A comparison of distance to the site's neighbours, substitution energy and gap between filled and empty levels for rhodium-doped crystals

The 10 rhodium-doped crystals in the table below are compared by their distance to the site's neighbours, substitution energy and gap between filled and empty levels, which were computed with the unnamed plane-wave code at the r2SCAN level.

| crystal | crystal structure | defect | mean distance to neighbours (Å) | substitution energy (eV) | gap between filled and empty levels (eV) |
|---|---|---|---|---|---|
| Si3N4 | P6_3/m | Rh-doped, cell of 42 atoms | 1.95 | 7.4 | 0.610 |
| LiNbO3 | R3c | Rh-doped, cell of 40 atoms | 1.97 | 9.0 | 0.000 |
| Ga2O3 | C2/m | Rh-doped, cell of 30 atoms | 2.04 | 3.1 | 1.821 |
| GaN | wurtzite | Rh-doped, cell of 36 atoms | 2.06 | 4.9 | 0.000 |
| Cu2ZnSnS4 | I-4 | Rh-doped, cell of 32 atoms | 2.29 | 1.2 | 0.000 |
| SnS | Pnma | Rh-doped, cell of 32 atoms | 2.43 | 1.2 | 0.200 |
| InCuSe2 | I-42d | Rh-doped, cell of 32 atoms | 2.47 | 1.5 | 0.000 |
| GaSb | zinc blende | Rh-doped, cell of 32 atoms | 2.56 | 1.3 | 0.000 |
| ZnTe | zinc blende | Rh-doped, cell of 32 atoms | 2.64 | 1.9 | 0.527 |
| GeTe | R3m | Rh-doped, cell of 32 atoms | 2.81 | 0.5 | 0.000 |

In most cases, the crystals with a larger distance to the site's neighbours are the ones whose substitution energy is lower, so the two properties tend to change in opposite directions. Not all crystals fit this pattern, as the case of Rh-doped ZnTe and Rh-doped Cu2ZnSnS4 shows: the distance to the site's neighbours of Rh-doped ZnTe is larger (2.64 Å against 2.29 Å), while its substitution energy is higher (1.9 eV against 1.2 eV).